For 7 crystals that contain aluminium, the effective hole mass and formation energy given below were calculated with LDA using Quantum ESPRESSO 7.5.

```
crystal       structure  hole mass (mₑ)  formation energy (eV/atom)
Y3Al5N8            Cmm2             0.5                       -1.54
AlGa4As3P2          R3m             0.1                       -0.38
YScAl2N4          I-4m2             0.4                       -1.66
Al2GaInO6            Cm             1.0                       -2.63
AlIn6P7           I-4m2             0.2                       -0.26
AlSb        zinc blende             0.2                       -0.15
Sc2AlInN4          R-3m             0.6                       -1.48
```

The effective hole mass broadly runs against the formation energy: crystals whose formation energy is higher mostly have a smaller effective hole mass. The tendency does not hold for Sc2AlInN4 and YScAl2N4: the formation energy of Sc2AlInN4 is higher (-1.48 eV/atom against -1.66 eV/atom), while its effective hole mass is larger (0.6 mₑ against 0.4 mₑ). The highest formation energy, -0.15 eV/atom, belongs to AlSb, the lowest, -2.63 eV/atom, to Al2GaInO6.